**Computed minimum direct gap and mean nearest-neighbour distance for crystals that contain gallium**

Below are 14 crystals that contain gallium. The minimum direct gap and mean nearest-neighbour distance shown for them are PBEsol+D3(BJ) results from GPAW.

| crystal | minimum direct gap (eV) | mean nearest-neighbour distance (Å) |
|---|---|---|
| GaSb (zinc blende) | 0.3 | 2.617 |
| AlGaSbAs (P3m1) | 0.4 | 2.492 |
| Ga4SbP3 (P-43m) | 0.4 | 2.404 |
| GaAs (wurtzite) | 0.6 | 2.438 |
| GaSe (P-6m2) | 0.8 | 2.439 |
| GaAlAs2 (R3m) | 1.0 | 2.439 |
| Ga2InP3 (P3m1) | 1.1 | 2.378 |
| Ga2AsP (P-4m2) | 1.2 | 2.385 |
| Ga2SeS (P6_3mc) | 1.2 | 2.393 |
| Ga3AsP2 (P3m1) | 1.3 | 2.368 |
| AlGa2InP4 (P-42m) | 1.4 | 2.377 |
| GaP (zinc blende) | 1.9 | 2.356 |
| GaInO3 (R-3) | 2.0 | 1.999 |
| GaAl3N4 (P-43m) | 3.3 | 1.900 |

The minimum direct gap and the mean nearest-neighbour distance tend to go opposite ways. A larger minimum direct gap usually comes with a smaller mean nearest-neighbour distance. There can be exceptions. Not every pair follows this. For GaSe, the minimum direct gap is 0.8 eV, above the 0.4 eV of Ga4SbP3. But the mean nearest-neighbour distance of GaSe is 2.439 Å, which is larger than the 2.404 Å of Ga4SbP3. GaSb has the largest mean nearest-neighbour distance here, 2.617 Å. GaAl3N4 has the smallest, 1.900 Å.